For 14 crystals that contain nitrogen, the table lists longitudinal speed of sound, bulk modulus, volume per atom and shear modulus as calculated at the PET-OMAD-S+D3(BJ) level in UPET. Some of these crystals exist only on paper, and calculations of this kind do not show which of them can be made.

\begin{tabular}{lrrrrr}
\hline
crystal & structure & longitudinal speed of sound (km/s) & bulk modulus (GPa) & volume per atom (Å³) & shear modulus (GPa) \\
\hline
ScAl3N4 & Pm-3m & 10.9 & 232.2 & 9.0 & 202.2 \\
YAl4N5 & I4/m & 9.7 & 229.6 & 9.5 & 154.8 \\
YScAl2N4 & R-3m & 9.1 & 216.5 & 10.2 & 141.9 \\
AlCuSi2N4 & I-4 & 9.4 & 234.7 & 9.6 & 113.4 \\
GaInN2 & R-3m & 6.5 & 203.3 & 10.8 & 105.7 \\
AlBAsN & R3m & 7.9 & 154.9 & 12.1 & 89.8 \\
ScAl4GaN6 & Cm & 8.9 & 188.6 & 11.0 & 87.3 \\
Zr2SiN4 & I-42d & 7.5 & 185.7 & 12.2 & 80.4 \\
Si2Ge3SnN8 & Pm & 7.1 & 154.5 & 12.1 & 69.8 \\
YAl4GaN6 & Cm & 8.0 & 177.1 & 11.5 & 67.4 \\
AlIn3N4 & Pmm2 & 6.0 & 152.8 & 13.8 & 60.5 \\
Al3InAs2N2 & C2 & 6.2 & 115.0 & 16.2 & 52.6 \\
Hf5GeN8 & Pm & 4.9 & 145.1 & 14.8 & 48.0 \\
ScInN2 & P3m1 & 6.1 & 143.8 & 14.5 & 43.7 \\
\hline
\end{tabular}

- The volume per atom ranges from 9.0 Å³ for ScAl3N4 to 16.2 Å³ for Al3InAs2N2.
- I see a general tendency for the bulk modulus to decrease as the volume per atom increases.
- Zr2SiN4 goes against this. Its volume per atom is larger than that of AlBAsN (12.2 Å³ against 12.1 Å³), yet its bulk modulus is higher (185.7 GPa against 154.9 GPa).
- Mean volume per atom: 13.8 Å³ for the 4 crystals that contain indium, 11.2 Å³ for the rest.